### Computed gap between filled and empty levels and maximum atomic spin moment of point defects in crystals that contain selenium

The calculations covered 14 point defects in crystals that contain selenium. They were done in SIESTA 5.4.2 with LDA. The table records the gap between filled and empty levels and maximum atomic spin moment for each. The geometries came from an earlier relaxation with r2SCAN.

```
crystal     crystal structure                               defect  gap between filled and empty levels (eV)  max. spin moment of an atom (μB)
Mg2SeS                    R3m     H interstitial, cell of 33 atoms                                      0.44                              0.44
Na4SeSO8                 F222           Cl-doped, cell of 28 atoms                                      0.38                              0.25
K2SeS2                 Cmc2_1            P-doped, cell of 30 atoms                                      0.36                              0.45
Mg8Se5S3                  R3m                             11.1% As                                      0.23                              0.57
MgSe2                    Pa-3            I-doped, cell of 24 atoms                                      0.15                              0.53
In2Se3                      –    As-doped, sheet, cell of 30 atoms                                      0.13                              0.49
Sn2SeS3                  Imm2            N-doped, cell of 24 atoms                                      0.08                              0.75
Na2MgSe2                 Ibam           As-doped, cell of 30 atoms                                      0.03                              0.60
RuSe2                    Pa-3  Ru-on-Se antisite, cell of 24 atoms                                      0.00                              0.96
CaSeO4                 I4_1/a         Se vacancy, cell of 23 atoms                                      0.00                              0.54
Ga2CuAgSe4                I-4           Pd-doped, cell of 32 atoms                                      0.00                              0.43
Cr2CdSe4               spinel           Au-doped, cell of 28 atoms                                      0.00                              3.15
MgZnSe2                  R-3m         Zn vacancy, cell of 27 atoms                                      0.00                              0.00
MgSe                rock salt         Mg vacancy, cell of 53 atoms                                      0.00                              0.00
```

Maximum atomic spin moment and gap between filled and empty levels showed no clear relation in this table.